## Calculated minimum direct gap and volume per atom of crystals of space group P3m1

Calculations with r2SCAN, performed in VASP, provide the minimum direct gap and volume per atom of the 16 crystals of space group P3m1 shown below.

```
crystal	minimum direct gap (eV)	volume per atom (Å³)
AlIn5As6	0.353	27.490
SiC5	3.664	7.236
Cd4Se3S	1.121	28.036
Y2AlInN4	1.487	15.619
Al3BN4	4.903	9.341
GaAgO2	1.793	11.611
SiGe2C3	2.482	11.671
AlGa2SbP2	0.243	23.023
ZrSi3O8	5.027	19.791
Y3Sc2BN6	1.293	12.041
Zn5PbS6	1.322	21.499
Al4Sb2AsP	0.740	25.433
AlGaAsP	1.653	21.559
Cd3HgS4	0.938	25.649
Si3Ge2Sn	0.464	23.208
ScAlBN3	3.121	10.232
```

Across the table, the volume per atom is usually smaller where the minimum direct gap is larger. The tendency does not hold for Cd4Se3S and AlGa2SbP2: Cd4Se3S has the larger minimum direct gap of the two, 1.121 eV against 0.243 eV, but its volume per atom, 28.036 Å³, is larger than that of AlGa2SbP2, 23.023 Å³.